## Crystals of two elements compared by density, mean nearest-neighbour distance and bulk modulus

Below are 9 crystals of two elements. Their density, mean nearest-neighbour distance and bulk modulus were calculated using AM05 as implemented in SIESTA 5.4.2.

```
crystal,structure,density (g/cm³),mean nearest-neighbour distance (Å),bulk modulus (GPa)
GaSb,zinc blende,5.435,2.6684,49.8
InSb,wurtzite,5.548,2.8416,41.4
LiAl,Fd-3m,1.778,2.7401,54.1
TaB,rock salt,13.479,2.2774,272.0
Si3Sn,P-4m2,3.574,2.4445,73.5
NbP,WC type,6.604,2.5234,202.2
CuH,rock salt,7.707,1.9088,158.4
NaIn2,P6/mmm,5.396,3.1094,28.4
PbSe,rock salt,8.094,3.0848,49.9
```

On the whole, the mean nearest-neighbour distance is smaller where the bulk modulus is higher. The tendency does not hold for LiAl against GaSb: the bulk modulus is higher for LiAl (54.1 GPa against 49.8 GPa), whereas its mean nearest-neighbour distance is larger (2.7401 Å against 2.6684 Å). The mean nearest-neighbour distance ranges from 1.9088 Å for CuH to 3.1094 Å for NaIn2.